## Computed lattice parameter b and volume per atom of crystals of space group Immm that contain gallium

For 8 crystals of space group Immm that contain gallium, I calculated the lattice parameter b and volume per atom with PET-OMAD-S, using UPET 0.3.1. The values are collected below. The mean atomic mass requires no calculation beyond the formula itself.

```
crystal,mean atomic mass (u),b (Å),volume per atom (Å³)
Sc2GaN3,33.6,4.4648,10.621
Al2Ga,41.2,3.9955,16.487
YGa4N5,43.8,4.5194,10.523
Al3Ga2,44.1,4.0494,16.573
YGa2N3,45.1,4.6621,11.182
GaBSbAs,69.3,5.2844,18.051
Hf3GaN2,105.5,5.0335,14.073
GaIn3Te3Se,109.5,6.0757,26.909
```

The largest lattice parameter b in the table belongs to GaIn3Te3Se (6.0757 Å), and the smallest to Al2Ga (3.9955 Å). The lattice parameter b and the mean atomic mass broadly rise together. Crystals with a larger lattice parameter b mostly also have a higher mean atomic mass. This does not hold for Sc2GaN3 and Al2Ga. Although the lattice parameter b of Sc2GaN3 is larger (4.4648 Å compared with 3.9955 Å), its mean atomic mass is lower (33.6 u compared with 41.2 u).